Here we compare 12 films with (10-10) faces. We calculate their mean nearest-neighbour distance and surface energy with PET-MAD-S 1.6, using UPET 0.3.1.

| crystal | crystal structure | film | mean nearest-neighbour distance (Å) | surface energy (J/m²) |
|---|---|---|---|---|
| Ti2NbCN2(10-10) | P-3m1 | 7.9 Å | 2.02 | 2.90 |
| Zr2TiN3(10-10) | P-3m1 | 5.5 Å | 2.05 | 2.65 |
| AlN(10-10) | wurtzite | 8.1 Å | 1.82 | 2.35 |
| W2MoN3(10-10) | P-62m | 17.2 Å | 2.14 | 2.19 |
| WSiC2(10-10) | P6_3mc | 10.8 Å | 1.89 | 1.95 |
| YAlPd(10-10) | P-62m | 6.2 Å | 2.70 | 1.49 |
| NbMoAs2(10-10) | P-3m1 | 11.5 Å | 2.52 | 1.42 |
| LiAgF2(10-10) | R-3m | 4.3 Å | 1.90 | 0.79 |
| PtPb(10-10) | NiAs type | 15.2 Å | 2.79 | 0.71 |
| In6SbAs2P3(10-10) | P31m | 6.5 Å | 2.57 | 0.59 |
| Hg2SeS(10-10) | P6_3mc | 11.3 Å | 2.53 | 0.23 |
| CsZrBr3(10-10) | P6_3/mmc | 20.7 Å | 2.97 | 0.10 |

The surface energy and the mean nearest-neighbour distance mostly move in opposite directions in this table. Zr2TiN3(10-10) and WSiC2(10-10) break the tendency. The surface energy is higher for Zr2TiN3(10-10) (2.65 J/m², against 1.95 J/m²), while the mean nearest-neighbour distance is larger for Zr2TiN3(10-10) (2.05 Å, against 1.89 Å). Of all entries, CsZrBr3(10-10) shows the largest mean nearest-neighbour distance (2.97 Å), while AlN(10-10) shows the smallest mean nearest-neighbour distance (1.82 Å).